## Computed Poisson's ratio, elastic constant C11, elastic constant C44 and shear modulus of crystals that contain tantalum

The table below lists the Poisson's ratio, elastic constant C11, elastic constant C44 and shear modulus of 7 crystals that contain tantalum. All values were calculated with r2SCAN+D3(BJ) in the unnamed plane-wave code.

```
crystal    structure  Poisson's ratio  C11 (GPa)  C44 (GPa)  shear modulus (GPa)
Ba2TaAlO6      Fm-3m            0.250      280.1      142.8                  109
TaP           I4_1md            0.244      405.3      125.7                  137
TaAs          I4_1md            0.258      337.7      100.9                  112
Sr3LiTaO6       R-3c            0.278      194.0       46.6                   55
NaTaO3           R-3            0.287      236.7       32.6                   47
TaMoS4         P-6m2            0.252      218.4       11.8                   35
TaSe2       P6_3/mmc            0.268      169.1        9.0                   27
```

A higher elastic constant C44 is, for the most part, accompanied by a higher shear modulus. Ba2TaAlO6 and TaP do not follow the tendency. The elastic constant C44 is 142.8 GPa for Ba2TaAlO6 and 125.7 GPa for TaP, so higher for Ba2TaAlO6, while the shear modulus of Ba2TaAlO6 (109 GPa) is lower than that of TaP (137 GPa). Among the crystals in the table, Ba2TaAlO6 has the highest elastic constant C44, at 142.8 GPa, and TaSe2 has the lowest elastic constant C44, at 9.0 GPa.